# Point defects in crystals that contain cadmium: change in volume per atom, maximum gap near the Fermi level and distance to the site's neighbours

All values in the table are calculated results: the change in volume per atom, maximum gap near the Fermi level and distance to the site's neighbours of 14 point defects in crystals that contain cadmium, obtained with PBEsol in VASP.

| crystal | crystal structure | defect | change in volume (%) | max. gap near the Fermi level (eV) | mean distance to neighbours (Å) |
|---|---|---|---|---|---|
| CdCO3 | R-3c | 25% B | 0.110 | 2.62 | 1.368 |
| Na2CdSiO4 | C222_1 | In-doped, cell of 32 atoms | 3.247 | 2.15 | 2.042 |
| CdSnO3 | C2/m | 25% Sb | 2.354 | 0.51 | 2.059 |
| MgCdSn2O6 | R3 | Zn-doped, cell of 40 atoms | −1.369 | 1.75 | 2.237 |
| TiCd2SnO6 | R3 | Sb-doped, cell of 40 atoms | 1.156 | 1.45 | 2.288 |
| Cd3HgSeS3 | R3m | Al-doped, cell of 32 atoms | −0.646 | 0.36 | 2.345 |
| CdZnS2 | P3m1 | Ga-doped, cell of 36 atoms | −0.341 | 1.30 | 2.370 |
| Ta2Cd2O7 | Fd-3m | Bi-doped, cell of 44 atoms | 1.134 | 2.01 | 2.376 |
| ZnCd7Se8 | P3m1 | Al-doped, cell of 48 atoms | −0.160 | 0.32 | 2.430 |
| Cd3HgS4 | Amm2 | Ag-doped, cell of 32 atoms | −0.976 | 0.53 | 2.473 |
| Na2Cd3S4 | P-43m | Mg-doped, cell of 36 atoms | −0.272 | 1.28 | 2.488 |
| ZnCd3TeSe3 | P3m1 | Cl-doped, cell of 32 atoms | 0.238 | 0.57 | 2.715 |
| Mg2ZnCdTe4 | Cm | Sb-doped, cell of 32 atoms | −0.202 | 1.01 | 2.736 |
| Zn3Cd2Te5 | I-4m2 | 20% I | 5.949 | 0.41 | 2.984 |

Zn3Cd2Te5 with 20% I comes out with the largest change in volume per atom in the table, 5.949 %, while Zn-doped MgCdSn2O6 has the smallest, −1.369 %. We looked for a link between the maximum gap near the Fermi level and the change in volume per atom, but in this table there is no clear one. The 4 crystals that contain sulfur have a mean change in volume per atom of −0.559 %, compared with 1.246 % for the others.